## Formation energy, mean nearest-neighbour distance and density for a set of crystals of three elements

For 13 crystals of three elements, the table gives formation energy, mean nearest-neighbour distance and density. The values come from r2SCAN+rVV10 calculations that I run in the unnamed plane-wave code. No calculation goes into the mean atomic mass. The formula fixes it.

```
crystal   structure  formation energy (eV/atom)  mean nearest-neighbour distance (Å)  density (g/cm³)  mean atomic mass (u)
TiTaRu2        P2/m                     -0.1982                                2.639           11.578                   108
GeSn14C       F-43m                      0.2254                                2.602            5.805                   109
PbSO         P4/nmm                     -0.3855                                2.493            8.189                    85
AlGa5As6         R3                     -0.4556                                2.443            5.065                    69
NiPt2Se6        R-3                     -0.3966                                2.431            8.553                   103
TiNiSi        P-62m                     -0.8425                                2.407            5.795                    45
Ga5As3P2        R3m                     -0.4610                                2.389            4.906                    64
NiPtGe       P4/nmm                     -0.3822                                2.383           13.453                   109
CdSnO2       P4/nmm                     -1.1730                                2.214            6.938                    66
Mg3Zn2O5       R-3m                     -2.4495                                2.101            5.016                    28
Lu2Pb2O7       C2/m                     -2.1934                                2.073            8.075                    80
MgHfN2         P3m1                     -1.6201                                2.070            7.760                    58
TaAlO4           Pc                     -3.2324                                1.863            7.780                    45
```

The formation energy ranges from -3.2324 eV/atom for TaAlO4 up to 0.2254 eV/atom for GeSn14C. As a rule, though not a strict one, a crystal with a larger mean nearest-neighbour distance also has a higher formation energy. AlGa5As6 and NiPtGe go against this: AlGa5As6 has the larger mean nearest-neighbour distance (2.443 Å against 2.383 Å), yet its formation energy is lower, -0.4556 eV/atom against -0.3822 eV/atom.